### The volume per atom and density of crystals of four elements from calculation

We calculated the volume per atom and density of 9 crystals of four elements with PBE in VASP 6.6.1. The table collects the results. The mean atomic mass is not computed but derived from the chemical formula.

```
crystal             volume per atom (Å³)  density (g/cm³)  mean atomic mass (u)
InTlIBr (P4mm)                    36.275             6.02                 131.5
K3Zn2HgSb3 (R32)                  34.162             4.40                  90.4
Be2Cd2HgSe5 (P3m1)                24.750             5.62                  83.8
Ti2Ta2CN (Cmm2)                   13.304            10.06                  80.6
KFeNiAs2 (I-4m2)                  20.011             5.04                  60.7
ScVPb2O6 (P4/mmm)                 12.953             7.77                  60.6
YScInN3 (Cmmm)                    13.225             6.08                  48.5
ScAl2InN4 (P2/m)                  10.350             5.41                  33.7
CaCdC2O6 (P2_1/c)                 12.682             3.57                  27.3
```

In this set, the mean atomic mass does not follow the density in any clear way. Averaged over the 3 crystals that contain nitrogen, the density is 7.18 g/cm³. The remaining crystals average 5.40 g/cm³.